# A comparison of films with (001) faces by electron affinity, minimum direct gap and ionisation energy

In the table I have put together the electron affinity, minimum direct gap and ionisation energy of 9 films with (001) faces. I calculated every value myself in CP2K 2026.2 at the PBE level. The atomic positions and cell shapes come from a relaxation that I had done before with r2SCAN.

| crystal | crystal structure | film | electron affinity (eV) | minimum direct gap (eV) | ionisation energy (eV) |
|---|---|---|---|---|---|
| NaBF4(001) | Cmcm | 3.4 Å | 1.6 | 7.8 | 9.08 |
| GeO2(001) | P4_12_12 | 14.4 Å | 5.8 | 2.2 | 8.03 |
| GeSnO4(001) | I4_1/a | 5.4 Å | 6.2 | 1.5 | 7.65 |
| SnO2(001) | Pbcn | 7.9 Å | 6.5 | 0.6 | 7.07 |
| HfO2(001) | Pnma | 6.5 Å | 3.0 | 4.2 | 7.04 |
| MgC2(001) | I4/mmm | 14.1 Å | 4.7 | 2.5 | 6.89 |
| Al2Si2O7(001) | C2/c | 8.8 Å | 1.9 | 4.7 | 6.61 |
| RbCl(001) | rock salt | 10.0 Å | 1.2 | 4.8 | 6.01 |
| Ag4WO4(001) | I4/mmm | 7.3 Å | 4.9 | 0.2 | 5.05 |

As far as I can see, the minimum direct gap tends to be smaller where the electron affinity is larger, with some exceptions. I noticed at least one case that does not fit. With 6.2 eV, the electron affinity of GeSnO4(001) is larger than the 4.9 eV of Ag4WO4(001), but the minimum direct gap of GeSnO4(001) is larger, at 1.5 eV against 0.2 eV.